# A table of density of states near the Fermi level, maximum shift of a host atom and outward shift of the neighbours for palladium vacancies in crystals that contain palladium

Here we look at 8 palladium vacancies in crystals that contain palladium. For each one, the table gives the density of states near the Fermi level, maximum shift of a host atom and outward shift of the neighbours as calculated with PBE using Quantum ESPRESSO 7.5.

| crystal | crystal structure | defect | DOS within 0.4 eV of the Fermi level (states/eV per atom) | max. shift of a host atom (Å) | mean outward shift of neighbours (Å) |
|---|---|---|---|---|---|
| NbPd2MoSi2 | Pmn2_1 | Pd vacancy (site 1 of 2), cell of 23 atoms | 0.5 | 0.23 | −0.1 |
| SrPd2Ge2 | I4/mmm | Pd vacancy, cell of 24 atoms | 0.6 | 0.12 | −0.1 |
| Fe3Pd | Cu3Au type | Pd vacancy, cell of 31 atoms | 1.1 | 0.07 | −0.1 |
| CoPd | R-3m | Pd vacancy, cell of 31 atoms | 1.3 | 0.07 | −0.1 |
| PdBi | NiAs type | Pd vacancy, cell of 31 atoms | 0.5 | 0.06 | 0.0 |
| Au2Pd | I4/mmm | Pd vacancy, cell of 26 atoms | 0.4 | 0.07 | 0.0 |
| SrPd2 | cubic Laves | Pd vacancy, cell of 23 atoms | 0.4 | 0.03 | 0.0 |
| PdSe2 | Pa-3 | Pd vacancy, cell of 23 atoms | 0.6 | 0.07 | 0.0 |

Looking down the column, the Pd vacancy in NbPd2MoSi2 has the largest maximum shift of a host atom in the table (0.23 Å), while the Pd vacancy in SrPd2 has the smallest (0.03 Å). Next, compare outward shift of the neighbours and maximum shift of a host atom. In this table, a larger outward shift of the neighbours usually goes along with a smaller maximum shift of a host atom.